# Bulk modulus and formation energy for a set of crystals that contain nitrogen

For 10 crystals that contain nitrogen, we calculated bulk modulus and formation energy with PET-OMat-S, using UPET. The results are given in the following table.

```
crystal,structure,bulk modulus (GPa),formation energy (eV/atom)
Ti2VCN2,Immm,274.3,-1.2805
Ti3GaN4,Pm-3m,250.9,-1.2446
Si3N4,I-43d,250.5,-1.0660
TiNbCN,I-4m2,273.0,-1.0619
Hf3W3Mo2N8,Pm,318.3,-0.8733
Nb4BP2N,P-6m2,200.6,-0.8361
ScInN2,R-3m,176.3,-0.8222
TaCrN2,P3m1,202.9,-0.6657
MgZnGeSnN4,P1,134.0,-0.3071
Ga6As3PN2,P31m,80.6,-0.1925
```

When the crystals are compared pairwise, the one with the higher bulk modulus mostly has the lower formation energy. Not every pair follows the rule. For Hf3W3Mo2N8 the bulk modulus is 318.3 GPa and for Ti3GaN4 it is 250.9 GPa, yet the formation energy of Hf3W3Mo2N8 (-0.8733 eV/atom) is higher than that of Ti3GaN4 (-1.2446 eV/atom). Among the entries, 3 contain titanium. Their mean formation energy is -1.1957 eV/atom, compared with -0.6804 eV/atom for the rest.